## Results for point defects in crystals that contain palladium: maximum gap near the Fermi level and defect formation energy

For 6 point defects in crystals that contain palladium, the maximum gap near the Fermi level and defect formation energy were calculated with PBEsol. The calculations were performed with Quantum ESPRESSO 7.5, and the results are collected in the table.

```
crystal   crystal structure                                                                         defect  max. gap near the Fermi level (eV)  defect formation energy (eV)
ScPdSb                 Imm2  Sb-on-Sc antisite, +0.75% biaxial strain in the (110) plane, cell of 24 atoms                               0.294                         2.936
NaPdPSe4             I4/mcm                                               P interstitial, cell of 29 atoms                               0.493                         0.961
PdPtS4                    –                                            Pt vacancy, sheet, cell of 35 atoms                               0.565                         4.145
KPd2O3                 R-3m                                                    K vacancy, cell of 23 atoms                               0.654                         2.683
Mg2Pd3O8             P6_3mc                                     Mg vacancy (6-fold site), cell of 25 atoms                               0.737                         7.500
K2PdCl4              P4/mmm                                                    K vacancy, cell of 27 atoms                               1.526                         4.526
```

- With 1.526 eV, the K vacancy in K2PdCl4 has the largest maximum gap near the Fermi level of all crystals in the table, whereas the maximum gap near the Fermi level of the Sb-on-Sc antisite in ScPdSb is smallest, at 0.294 eV.
- The defect formation energies and maximum gaps near the Fermi level in the table are broadly correlated: crystals with a higher defect formation energy mostly show a larger maximum gap near the Fermi level.
- This trend is not followed by the Sb-on-Sc antisite in ScPdSb and the P interstitial in NaPdPSe4. For the Sb-on-Sc antisite in ScPdSb, the defect formation energy is 2.936 eV and the maximum gap near the Fermi level is 0.294 eV, while for the P interstitial in NaPdPSe4 they are 0.961 eV and 0.493 eV. Thus the defect formation energy of the Sb-on-Sc antisite in ScPdSb is higher, but its maximum gap near the Fermi level is smaller.

Defect energies are reported for neutral defects, with atoms exchanged with the pure elements.